The 13 crystals that contain bismuth in the table were treated with GLLB-SC in GPAW 26.7.0, and their minimum direct gaps are given as calculated. All structures were first relaxed with r2SCAN+D3(BJ) and then used for these calculations. The mean atomic mass is independent of the calculations, being determined by the formula.

```json
[
  {"crystal": "Bi2O3 (Fd-3m)", "minimum direct gap (eV)": 5.2, "mean atomic mass (u)": 93},
  {"crystal": "Hg3Bi2S2Cl8 (C2/m)", "minimum direct gap (eV)": 4.9, "mean atomic mass (u)": 91},
  {"crystal": "BiBr3 (C2/m)", "minimum direct gap (eV)": 4.5, "mean atomic mass (u)": 112},
  {"crystal": "BiBr3 (P6_322)", "minimum direct gap (eV)": 3.7, "mean atomic mass (u)": 112},
  {"crystal": "BiSbS2I2 (Pmn2_1)", "minimum direct gap (eV)": 2.9, "mean atomic mass (u)": 108},
  {"crystal": "BiTeCl (P6_3mc)", "minimum direct gap (eV)": 2.2, "mean atomic mass (u)": 124},
  {"crystal": "BiTeI (P3m1)", "minimum direct gap (eV)": 2.1, "mean atomic mass (u)": 154},
  {"crystal": "Bi2S3 (R-3m)", "minimum direct gap (eV)": 1.6, "mean atomic mass (u)": 103},
  {"crystal": "Bi2TeSe2 (R-3m)", "minimum direct gap (eV)": 1.5, "mean atomic mass (u)": 141},
  {"crystal": "BiI (C2/m)", "minimum direct gap (eV)": 1.3, "mean atomic mass (u)": 168},
  {"crystal": "BiSbTeSe2 (R3m)", "minimum direct gap (eV)": 0.8, "mean atomic mass (u)": 123},
  {"crystal": "BiSb3Te6 (Pm)", "minimum direct gap (eV)": 0.7, "mean atomic mass (u)": 134},
  {"crystal": "BiSbTe3 (P3m1)", "minimum direct gap (eV)": 0.6, "mean atomic mass (u)": 143}
]
```

Ordered by minimum direct gap, the crystals fall roughly into the reverse order of mean atomic mass. BiTeI is an exception: its minimum direct gap is larger than that of BiSbTeSe2 (2.1 eV against 0.8 eV), yet its mean atomic mass is higher (154 u against 123 u).

Another counterexample concerns BiBr3 (C2/m) and Bi2S3. Although BiBr3 (C2/m) has the larger minimum direct gap of the two (4.5 eV versus 1.6 eV), its mean atomic mass is higher (112 u versus 103 u). The minimum direct gap ranges from 0.6 eV for BiSbTe3 to 5.2 eV for Bi2O3. The calculations leave open whether each of these crystals can be made, and several exist only as theoretical structures.